# The volume per atom and density of crystals that contain platinum

For 8 crystals that contain platinum, we calculated the volume per atom and density with PBE, using the unnamed plane-wave code, and gathered the results in the table.

| crystal | structure | volume per atom (Å³) | density (g/cm³) |
|---|---|---|---|
| YSc2Pt2 | P-3m1 | 24.8 | 7.6 |
| Al2Pt | P4mm | 16.8 | 8.2 |
| PtAs2 | Pa-3 | 18.5 | 10.3 |
| NaTiPt2 | P4/mmm | 17.5 | 11.0 |
| Pt3Ir4 | F-43m | 24.6 | 13.1 |
| Pt3Ge2 | P-4m2 | 17.0 | 14.3 |
| Pt2F | I4/mmm | 15.2 | 14.9 |
| Pt2F | P6/mmm | 14.8 | 15.4 |

YSc2Pt2 has the largest volume per atom in the table, at 24.8 Å³, and Pt2F (P6/mmm) the smallest, at 14.8 Å³. The density generally moves against the volume per atom. Crystals with a larger volume per atom mostly show a lower density, even if not all of them do. Pt3Ir4 and Al2Pt go against this trend. Pt3Ir4 has the larger volume per atom (24.6 Å³ against 16.8 Å³), yet its density is higher, at 13.1 g/cm³ against 8.2 g/cm³. Why is Pt3Ir4 denser than Al2Pt when its atoms take up more space? The heavier average mass of its atoms, 193.4 u against 83.0 u, explains it. Density is simply mean atomic mass divided by volume per atom, and here the mass wins. YSc2Pt2 and Pt3Ir4 have nearly the same volume per atom, 24.8 Å³ and 24.6 Å³, but clearly different densities: 7.6 g/cm³ against 13.1 g/cm³.